## Band gap and effective electron mass of crystals of three elements

Calculations with LDA in PySCF provide the band gap and effective electron mass of the 9 crystals of three elements compiled below. Before these calculations, all structures were relaxed with PBE+D3(BJ). The mean atomic mass is not a result of the calculations but follows directly from the chemical formula.

| crystal | structure | mean atomic mass (u) | band gap (eV) | electron mass (mₑ) |
|---|---|---|---|---|
| ZnCdCl4 | P2/m | 53 | 3.321 | 0.342 |
| InAgCl4 | C2/m | 61 | 1.438 | 0.429 |
| SiGeN2 | P3m1 | 32 | 1.419 | 0.496 |
| Ga3InS4 | P3m1 | 57 | 0.987 | 0.154 |
| As4Se3S3 | Cm | 63 | 0.679 | 0.165 |
| W2TeSe3 | P2_1/m | 122 | 0.632 | 0.484 |
| Mo2TeSe3 | P3m1 | 93 | 0.538 | 0.519 |
| PtSnS4 | P-3m1 | 74 | 0.385 | 0.380 |
| Sn3Se5S | P3m1 | 87 | 0.297 | 0.258 |

The band gap of ZnCdCl4, 3.321 eV, is the largest band gap in the set. At the other end lies Sn3Se5S, with 0.297 eV. The data show a tendency for the mean atomic mass to be lower in crystals whose band gap is larger. W2TeSe3 and PtSnS4 depart from this tendency. W2TeSe3 has the larger band gap (0.632 eV against 0.385 eV), yet its mean atomic mass (122 u) is higher than that of PtSnS4 (74 u).